# Computed mean nearest-neighbour distance, surface energy and density of states near the Fermi level of selected films with (11-20) faces

This table contains calculated values of mean nearest-neighbour distance, surface energy and density of states near the Fermi level for 6 films with (11-20) faces. All calculations were done in VASP 6.6.1 using r2SCAN.

```
crystal          crystal structure   film  mean nearest-neighbour distance (Å)  surface energy (J/m²)  DOS within 0.2 eV of the Fermi level (states/eV per atom)
SrHfB2C2(11-20)              P-3m1  4.4 Å                                1.960                  1.129                                                        0.5
Nb2C(11-20)              CdI2 type  6.2 Å                                2.107                  3.243                                                        0.8
NiTeSe(11-20)                 P3m1  9.3 Å                                2.371                  0.628                                                        0.5
CuAg(11-20)                   R-3m  4.1 Å                                2.577                  1.242                                                        0.3
ZrTi2(11-20)                 P-6m2  9.4 Å                                2.777                  2.005                                                        1.5
Ag(11-20)                     R-3m  5.7 Å                                2.810                  1.075                                                        0.4
```

The values show no clear connection between mean nearest-neighbour distance and density of states near the Fermi level. The mean nearest-neighbour distance of ZrTi2(11-20) is 2.777 Å and that of Ag(11-20) is 2.810 Å, almost equal. Their densities of states near the Fermi level differ clearly, 1.5 states/eV per atom against 0.4 states/eV per atom. The largest mean nearest-neighbour distance in the table is that of Ag(11-20), 2.810 Å, and the smallest is that of SrHfB2C2(11-20), 1.960 Å.